Ionisation energy, minimum direct gap and surface energy in films that contain nitrogen

The table lists the ionisation energy, minimum direct gap and surface energy of 17 films that contain nitrogen, calculated with r2SCAN+D3(BJ)-ATM in the unnamed plane-wave code.

| crystal | crystal structure | film | ionisation energy (eV) | minimum direct gap (eV) | surface energy (J/m²) |
|---|---|---|---|---|---|
| InN(10-10) | wurtzite | 15.3 Å | 5.22 | 0.28 | 1.59 |
| Sc3AlN4(11-20) | R-3m | 4.6 Å | 3.44 | 0.29 | 3.41 |
| NbN(110) | I4_1md | 17.5 Å | 2.85 | 0.39 | 3.23 |
| Y2ScInN4(010) | C2/m | 8.4 Å | 3.49 | 0.65 | 2.55 |
| Al2GaInN4(100) | I-4 | 11.4 Å | 5.05 | 0.80 | 3.04 |
| TaNO(010) | P2_1/c | 10.1 Å | 3.17 | 0.92 | 3.62 |
| YSc2N3(001) | Cmcm | 4.7 Å | 3.18 | 1.04 | 1.29 |
| Sc3InN4(110) | P4/mmm | 11.4 Å | 4.04 | 1.25 | 1.42 |
| ScInN2(11-20) | P3m1 | 5.3 Å | 4.54 | 1.43 | 1.80 |
| Sc4InN5(110) | I4/mmm | 4.5 Å | 3.81 | 1.48 | 1.42 |
| Ca2NCl(11-20) | R-3m | 10.9 Å | 3.01 | 1.68 | 1.21 |
| ScAlN2(110) | P4/mmm | 6.4 Å | 3.67 | 1.73 | 1.37 |
| YScInN3(010) | Imm2 | 9.5 Å | 3.93 | 1.84 | 1.23 |
| MgGeN2(100) | Pna2_1 | 13.8 Å | 5.00 | 1.87 | 2.02 |
| ZnAlNO(100) | Pca2_1 | 5.5 Å | 5.63 | 2.58 | 1.64 |
| HC2N3(110) | Cmc2_1 | 3.9 Å | 6.64 | 2.99 | 0.43 |
| Hf2CN4(10-11) | P-3m1 | 8.5 Å | 5.77 | 3.28 | 1.14 |

Crystals with higher surface energies mostly have smaller minimum direct gaps. The trend does not always hold. MgGeN2(100) has a higher surface energy than YSc2N3(001) (2.02 J/m² against 1.29 J/m²), yet its minimum direct gap is larger: 1.87 eV compared with 1.04 eV. TaNO(010) and InN(10-10) also run against the trend. The surface energy of TaNO(010) is higher (3.62 J/m² against 1.59 J/m²), but the minimum direct gap of TaNO(010), 0.92 eV, is larger than the 0.28 eV found for InN(10-10). TaNO(010) has the highest surface energy in the table (3.62 J/m²), and HC2N3(110) has the lowest surface energy (0.43 J/m²).